Exercise: formation energy, mean nearest-neighbour distance and density of crystals that contain germanium

This exercise uses calculated data for 11 crystals that contain germanium. The table gives formation energy, mean nearest-neighbour distance and density, obtained with PBEsol in VASP. The calculations do not produce the mean atomic mass. That value is fixed by the composition of each crystal.

| crystal | formation energy (eV/atom) | mean atomic mass (u) | mean nearest-neighbour distance (Å) | density (g/cm³) |
|---|---|---|---|---|
| PdPtGe (Pm) | -0.4954 | 124.7 | 2.5036 | 13.798 |
| CeCu2Ge2 (I4/mmm) | -0.5180 | 82.5 | 2.5618 | 8.132 |
| CuGe4Te2Se3 (R3m) | -0.1295 | 84.6 | 2.7497 | 6.474 |
| Ge3Sn2Te4Se (Cm) | -0.1817 | 104.5 | 2.8139 | 6.282 |
| Ge3TeSe2 (Immm) | -0.1695 | 83.9 | 2.8003 | 6.079 |
| ZrGe3O8 (Immm) | -2.1325 | 36.4 | 1.9131 | 5.855 |
| AlFe4GeO8 (F-43m) | -1.5824 | 32.2 | 1.8616 | 5.240 |
| ZnGeCS (Pmm2) | 0.1183 | 45.5 | 2.0612 | 4.906 |
| Sc2ZnGeN4 (P-6m2) | -0.7429 | 35.5 | 2.0341 | 4.850 |
| Cs2GeSnI6 (R3m) | -1.0745 | 121.9 | 3.2003 | 4.716 |
| Si4Ge5Sn (Imm2) | 0.0488 | 59.4 | 2.4241 | 4.366 |

The mean nearest-neighbour distance and the mean atomic mass go roughly hand in hand here. A larger mean nearest-neighbour distance generally comes with a higher mean atomic mass. Ge3TeSe2 and PdPtGe run against this tendency. Although Ge3TeSe2 has the larger mean nearest-neighbour distance (2.8003 Å, compared with 2.5036 Å for PdPtGe), its mean atomic mass of 83.9 u is lower than the 124.7 u of PdPtGe.